**Computed density and volume per atom for elemental crystals**

The table lists density and volume per atom for 7 elemental crystals, all computed with PBE+TS in VASP.

```json
[
  {"crystal": "Os", "structure": "hcp", "density (g/cm³)": 22.94, "volume per atom (Å³)": 13.8},
  {"crystal": "Au", "structure": "fcc", "density (g/cm³)": 18.83, "volume per atom (Å³)": 17.4},
  {"crystal": "Nb", "structure": "bcc", "density (g/cm³)": 9.38, "volume per atom (Å³)": 16.4},
  {"crystal": "Zr", "structure": "bcc", "density (g/cm³)": 7.60, "volume per atom (Å³)": 19.9},
  {"crystal": "Te", "structure": "R-3m", "density (g/cm³)": 6.62, "volume per atom (Å³)": 32.0},
  {"crystal": "Te", "structure": "P4/nmm", "density (g/cm³)": 5.77, "volume per atom (Å³)": 36.7},
  {"crystal": "Mg", "structure": "hcp", "density (g/cm³)": 1.97, "volume per atom (Å³)": 20.4}
]
```

The density and the volume per atom tend to move in opposite directions: higher density, smaller volume per atom. Au and Nb go against this: Au has the higher density (18.83 g/cm³ vs 9.38 g/cm³), yet its volume per atom is larger (17.4 Å³ vs 16.4 Å³). Heavier atoms explain it: 196.97 u on average for Au against 92.91 u for Nb. As density is mean atomic mass divided by volume per atom, this outweighs the larger volume per atom of Au. The largest volume per atom belongs to Te (P4/nmm) (36.7 Å³) and the smallest to Os (13.8 Å³).